For 12 elemental crystals, the mean nearest-neighbour distance and density were calculated with EAM using LAMMPS. The results are given below.

| crystal | structure | mean nearest-neighbour distance (Å) | density (g/cm³) |
|---|---|---|---|
| Co | I4/mmm | 2.44 | 8.8 |
| Ni | P6_3/mmc | 2.48 | 9.0 |
| Cu | fcc | 2.56 | 8.9 |
| Ru | fcc | 2.73 | 11.7 |
| Pd | hcp | 2.74 | 11.9 |
| Re | fcc | 2.76 | 20.9 |
| Nb | Fddd | 2.81 | 8.4 |
| Al | fcc | 2.86 | 2.7 |
| W | fcc | 2.91 | 17.4 |
| Nb | fcc | 2.94 | 8.6 |
| Zr | hcp | 3.19 | 6.5 |
| Pb | hcp | 3.49 | 11.3 |

- The mean nearest-neighbour distance and the density show no clear relation in this table.
- At 20.9 g/cm³, the density of Re is the highest in the set. That of Al, 2.7 g/cm³, is the lowest.
- Although Pd and Re differ little in mean nearest-neighbour distance, with 2.74 Å and 2.76 Å, the density is 11.9 g/cm³ for Pd and 20.9 g/cm³ for Re.